**Effective electron mass and volume per atom of crystals of space group Pm**

Using VASP with r2SCAN, we calculated the effective electron mass and volume per atom for 13 crystals of space group Pm. The table shows what came out.

| crystal | electron mass (mₑ) | volume per atom (Å³) |
|---|---|---|
| ZrSiGe2O8 | 0.56 | 9.8 |
| K2NaTaNb2O9 | 0.51 | 12.7 |
| Si3GeC2N8 | 0.48 | 9.3 |
| K8SiSn3O12 | 0.46 | 16.6 |
| Si4GeSnN8 | 0.45 | 11.6 |
| Si2SnN4 | 0.39 | 12.2 |
| AlIn2BN4 | 0.22 | 11.4 |
| Si5Sn3 | 0.20 | 25.2 |
| Al3GaSb3As | 0.19 | 27.6 |
| ZnCd3SeS3 | 0.15 | 24.7 |
| Al2In2SbAs2P | 0.11 | 26.3 |
| Zn5Cd3O8 | 0.10 | 13.5 |
| AlGa2As3 | 0.08 | 22.8 |

Of the crystals in the table, Al3GaSb3As has the largest volume per atom, at 27.6 Å³, and Si3GeC2N8 has the smallest volume per atom, at 9.3 Å³. As a rule of thumb for this table, the effective electron mass is smaller in crystals whose volume per atom is larger. Si5Sn3 and Zn5Cd3O8 go against this. Although Si5Sn3 has the larger volume per atom of the two, 25.2 Å³ against 13.5 Å³, its effective electron mass is larger, 0.20 mₑ against 0.10 mₑ. The 3 crystals that contain arsenic have a mean volume per atom of 25.6 Å³, the others one of 14.7 Å³.